# Calculated values of density, mean nearest-neighbour distance and band gap: crystals that contain oxygen

Calculated density, mean nearest-neighbour distance and band gap are given below for 8 crystals that contain oxygen. All values were obtained with PBE using the unnamed plane-wave code.

| crystal | density (g/cm³) | mean nearest-neighbour distance (Å) | band gap (eV) |
|---|---|---|---|
| Ba2TiRuO6 (Fm-3m) | 6.632 | 2.171 | 0.00 |
| NbAgH3O (P-1) | 5.136 | 1.872 | 0.00 |
| BaSrCuO3 (Pmmn) | 5.748 | 2.171 | 0.00 |
| Mg3SnO (Pm-3m) | 4.070 | 2.378 | 0.00 |
| CuAgO (Cmme) | 6.562 | 1.936 | 0.25 |
| Zn5CdO6 (P3m1) | 5.696 | 2.008 | 0.26 |
| Zr2SiGeO8 (Imm2) | 5.185 | 1.889 | 2.00 |
| Li2TaVO6 (R3) | 5.504 | 1.860 | 2.51 |

Where the band gap is larger, the mean nearest-neighbour distance is usually smaller, although the relation is not strict. The tendency does not hold for Zn5CdO6 and NbAgH3O. Although Zn5CdO6 has a larger band gap (0.26 eV, against 0.00 eV for NbAgH3O), its mean nearest-neighbour distance of 2.008 Å is larger than the 1.872 Å of NbAgH3O. Band gaps calculated with PBE are usually smaller than measured ones.